### Selected crystals of space group P-3m1 that contain nitrogen and their calculated lattice parameter a and elastic constant C33

Listed below are 11 crystals of space group P-3m1 that contain nitrogen together with their lattice parameter a and elastic constant C33. These quantities were computed with PBE, and the calculations were run in VASP.

```
crystal	a (Å)	C33 (GPa)
Sc2GaN3	3.1608	408.2
MgHg2N2	3.4339	139.3
Sc2InN3	3.2549	364.6
ScInN2	3.2678	357.0
HfMoN2	2.9610	683.6
Li2ZrN2	3.2870	194.5
Sc2AlN3	3.1053	463.2
CaMg2N2	3.5554	168.3
MgZn2N2	3.3420	163.6
ZrMoN2	2.9720	657.3
YScInN3	3.3559	335.2
```

The lattice parameter a and the elastic constant C33 vary largely in opposite directions: a larger lattice parameter a usually coincides with a lower elastic constant C33. CaMg2N2 and MgHg2N2 do not follow the tendency. The lattice parameter a is 3.5554 Å for CaMg2N2 and 3.4339 Å for MgHg2N2, so larger for CaMg2N2, while the elastic constant C33 of CaMg2N2 (168.3 GPa) is higher than that of MgHg2N2 (139.3 GPa). Descending one group of the periodic table in a single element gives the series Sc2AlN3 3.1053 Å, Sc2GaN3 3.1608 Å, Sc2InN3 3.2549 Å, along which the lattice parameter a increases throughout.